**Computed band gaps across crystals of three elements**

Set: 13 crystals of three elements. Quantities: band gaps. Source: PBE0 calculations in VASP. Relaxation of the structures preceded these runs and used PBEsol. The mean atomic mass is not a calculated result. It follows from the formula.

```json
[
  {"crystal": "LiSe3I (P6_3)", "band gap (eV)": 2.9, "mean atomic mass (u)": 74.2},
  {"crystal": "TiSi2O6 (C2)", "band gap (eV)": 6.8, "mean atomic mass (u)": 22.2},
  {"crystal": "La2AsN (P3m1)", "band gap (eV)": 2.2, "mean atomic mass (u)": 91.7},
  {"crystal": "Al4Sb3As (R3m)", "band gap (eV)": 1.8, "mean atomic mass (u)": 68.5},
  {"crystal": "Sc3GaO6 (R3)", "band gap (eV)": 7.0, "mean atomic mass (u)": 30.1},
  {"crystal": "MgTlCl3 (P6_3/mmc)", "band gap (eV)": 6.3, "mean atomic mass (u)": 67.0},
  {"crystal": "SrTiO3 (cubic perovskite)", "band gap (eV)": 4.1, "mean atomic mass (u)": 36.7},
  {"crystal": "HfTiO4 (I4_1/a)", "band gap (eV)": 5.7, "mean atomic mass (u)": 48.4},
  {"crystal": "YPO4 (P6_222)", "band gap (eV)": 8.1, "mean atomic mass (u)": 30.6},
  {"crystal": "NdPO4 (P6_222)", "band gap (eV)": 6.4, "mean atomic mass (u)": 39.9},
  {"crystal": "In6As5P (P3m1)", "band gap (eV)": 1.2, "mean atomic mass (u)": 91.2},
  {"crystal": "CdSnO3 (Pnma)", "band gap (eV)": 3.3, "mean atomic mass (u)": 55.8},
  {"crystal": "W2MoSi6 (C222)", "band gap (eV)": 1.0, "mean atomic mass (u)": 70.2}
]
```

- In most cases, where the mean atomic mass is higher, the band gap is smaller.
- La2AsN goes against this. Its mean atomic mass is higher than that of W2MoSi6 (91.7 u against 70.2 u). Yet its band gap is larger (2.2 eV against 1.0 eV).
- Of all entries, YPO4 shows the largest band gap, 8.1 eV. At the other end is W2MoSi6, with 1.0 eV.
- Mean band gap: 1.7 eV for the 3 crystals that contain arsenic, 5.2 eV for the others.